Calculated outward shift of the neighbours and maximum shift of a host atom for point defects in crystals that contain silicon

Calculations with rev-vdW-DF2 in VASP were carried out for 6 point defects in crystals that contain silicon, and the resulting outward shift of the neighbours and maximum shift of a host atom are tabulated below.

\begin{tabular}{lrrrr}
\hline
crystal & crystal structure & defect & mean outward shift of neighbours (Å) & max. shift of a host atom (Å) \\
\hline
Si7GeC4 & P3m1 & Ge-on-Si antisite (site 3 of 7), cell of 36 atoms & 0.1 & 0.1 \\
SiO2 & I4/mcm & O vacancy, cell of 23 atoms & 0.0 & 0.1 \\
SiC & P-6m2 & Si-on-C antisite (site 1 of 2), cell of 36 atoms & -0.1 & 0.8 \\
SiGeO4 & P-4m2 & Si vacancy, cell of 23 atoms & -0.1 & 0.3 \\
SiSe2 & Ibam & Si vacancy, +1.5\% biaxial strain in the (100) plane, cell of 35 atoms & -0.4 & 0.5 \\
SiS2 & Ibam & Si vacancy, cell of 35 atoms & -0.4 & 0.9 \\
\hline
\end{tabular}

Where the maximum shift of a host atom is larger, the outward shift of the neighbours is usually smaller. The Si-on-C antisite in SiC does not follow this tendency. Compared with the Si vacancy in SiSe2, it has the larger maximum shift of a host atom (0.8 Å against 0.5 Å), but the larger outward shift of the neighbours (−0.1 Å against −0.4 Å).